# Screening of crystals that contain indium: Fermi velocity and density of states near the Fermi level

Listed below are the Fermi velocity and density of states near the Fermi level of 8 crystals that contain indium, as obtained from calculations at the PBEsol level with SIESTA. The crystal structures used in these calculations had previously been relaxed with r2SCAN. The column for mean atomic mass is derived from the chemical formulae rather than from the calculations.

```
crystal             mean Fermi velocity (×10⁵ m/s)  mean atomic mass (u)  DOS within 0.2 eV of the Fermi level (states/eV per atom)
MnInCo2 (Heusler)                            1.935                  71.9                                                       1.08
TiIn2Ag (P3m1)                               2.672                  96.3                                                       0.75
Cr2In (I4/mmm)                               2.877                  72.9                                                       0.91
InPt3 (Cu3Au type)                           3.874                 175.0                                                       0.78
In2SbN (R3m)                                 4.827                  91.4                                                       0.31
InNi2Au (F-43m)                              5.194                 107.3                                                       0.67
ScInAu2 (Heusler)                            7.217                 138.4                                                       0.45
MgInAg2 (Heusler)                           14.132                  88.7                                                       0.21
```

An inverse relation between density of states near the Fermi level and Fermi velocity is apparent. Crystals whose density of states near the Fermi level is higher generally have a lower Fermi velocity, though not in every case. One departure from the trend concerns Cr2In and TiIn2Ag. With 0.91 states/eV per atom against 0.75 states/eV per atom, Cr2In has the higher density of states near the Fermi level, but its Fermi velocity (2.877 ×10⁵ m/s) is higher than that of TiIn2Ag (2.672 ×10⁵ m/s). With a Fermi velocity of 14.132 ×10⁵ m/s, MgInAg2 stands at the top of the set. MnInCo2 stands at the bottom, with 1.935 ×10⁵ m/s.